Change in volume per atom and maximum gap near the Fermi level in silver-doped crystals that contain oxygen from calculations

Here, 9 silver-doped crystals that contain oxygen are listed with their change in volume per atom and maximum gap near the Fermi level. Each value was computed with r2SCAN in the unnamed plane-wave code.

```
crystal	crystal structure	defect	change in volume (%)	max. gap near the Fermi level (eV)
Ta2O5	C2/c	Ag-doped, cell of 28 atoms	-0.9	2.5
SrSiO3	cubic perovskite	Ag-doped, cell of 40 atoms	-0.6	3.8
CaZnO2	P3m1	Ag-doped, cell of 48 atoms	-0.5	1.5
Zn3CdO4	Pm	Ag-doped, −1.5% biaxial strain in the (001) plane, cell of 32 atoms	0.4	0.2
ScVO4	I4_1/a	Ag-doped, cell of 24 atoms	0.5	1.1
MgZnO2	Pmc2_1	Ag-doped, cell of 32 atoms	1.8	1.7
Mg2Zn3O5	R-3m	Ag-doped, cell of 40 atoms	1.8	1.2
TiO2	I4_1/amd	Ag-doped, cell of 30 atoms	2.0	1.2
ZnSiO3	R-3	Ag-doped, cell of 40 atoms	2.1	3.2
```

In this table, the change in volume per atom and the maximum gap near the Fermi level are not clearly related. Ag-doped SrSiO3 has a maximum gap near the Fermi level of 3.8 eV. This is the largest maximum gap near the Fermi level in the table. Ag-doped Zn3CdO4 has the smallest maximum gap near the Fermi level, at 0.2 eV.